Below are 8 crystals that contain silicon with their density and maximum atomic spin moment. All values were calculated with PBEsol using VASP.

| crystal | structure | density (g/cm³) | max. spin moment of an atom (μB) |
|---|---|---|---|
| ScMn6Si3Sn3 | P-6m2 | 7.06 | 2.05 |
| V2Mn2SiGe | P4mm | 6.82 | 1.81 |
| NbIr2MoSi2 | Pmn2_1 | 12.16 | 0.40 |
| EuRh2Si2 | I4/mmm | 8.30 | 6.42 |
| CoNi2Ir3Si3 | P3m1 | 11.48 | 0.66 |
| Co7IrSi4 | Pmm2 | 9.13 | 0.22 |
| MnSiN2 | Pna2_1 | 4.43 | 3.91 |
| AgRu3Si2 | P6/mmm | 8.45 | 0.59 |

At 6.42 μB, the maximum atomic spin moment of EuRh2Si2 is the largest maximum atomic spin moment here. The smallest maximum atomic spin moment is that of Co7IrSi4, at 0.22 μB. In most cases, the crystals with a larger maximum atomic spin moment show a lower density. EuRh2Si2 and V2Mn2SiGe go against the trend. With 6.42 μB against 1.81 μB, EuRh2Si2 has the larger maximum atomic spin moment, yet its density of 8.30 g/cm³ is higher than the 6.82 g/cm³ of V2Mn2SiGe. On average, the maximum atomic spin moment is 0.43 μB for the 3 crystals that contain iridium and 2.96 μB for the rest.